This entry records the electron affinity, band gap and ionisation energy of 16 films with (100) faces. The values came from revTPSS calculations run in VASP. Structures used here came from an earlier relaxation with PBE.

```
crystal          crystal structure                     film  electron affinity (eV)  band gap (eV)  ionisation energy (eV)
TiSiO4(100)                   Cmmm                    9.5 Å                    6.75            0.8                    7.50
CsAuBr3(100)                I4/mmm                   11.9 Å                    5.23            1.0                    6.23
SiO2(100)                 P4_12_12                   12.7 Å                    4.79            2.5                    7.28
ZrTiO4(100)                   P2_1                    9.9 Å                    4.59            2.7                    7.28
Al5AsP4(100)                   I-4                   17.6 Å                    4.57            0.6                    5.18
AlIn2N3(100)                     –  10 Å, In at the surface                    4.33            0.8                    5.14
GeSe2(100)                    Fdd2                   12.7 Å                    4.22            1.3                    5.49
Al3As2N(100)                 I-4m2                    7.5 Å                    4.17            0.6                    4.74
Cd3TeSeS(100)                 Imm2                    8.9 Å                    4.16            1.3                    5.48
GaInP2(100)                 Pmn2_1                    8.1 Å                    3.65            1.8                    5.46
AlBiO3(100)                   C2/m                   11.8 Å                    3.39            2.5                    5.91
AlInSbN3(100)                    –  10 Å, Sb at the surface                    3.20            1.9                    5.07
NaBiS2(100)                   Fdd2                    8.1 Å                    3.00            1.9                    4.89
ZrO2(100)                 P4_2/nmc                    9.1 Å                    2.03            3.0                    5.03
HfO2(100)                 P4_2/nmc                    9.0 Å                    1.72            3.3                    5.00
BaSrZrHfO6(100)                I-4                    5.9 Å                    1.19            3.8                    4.95
```

The table showed a tendency for the electron affinity to be larger in crystals whose ionisation energy was higher. Against this tendency, the electron affinity of AlBiO3(100) (3.39 eV) was smaller than that of AlIn2N3(100) (4.33 eV), even though AlBiO3(100) had the higher ionisation energy (5.91 eV against 5.14 eV). The mean ionisation energy was 4.98 eV among the 3 crystals that contain nitrogen and 5.82 eV among the rest.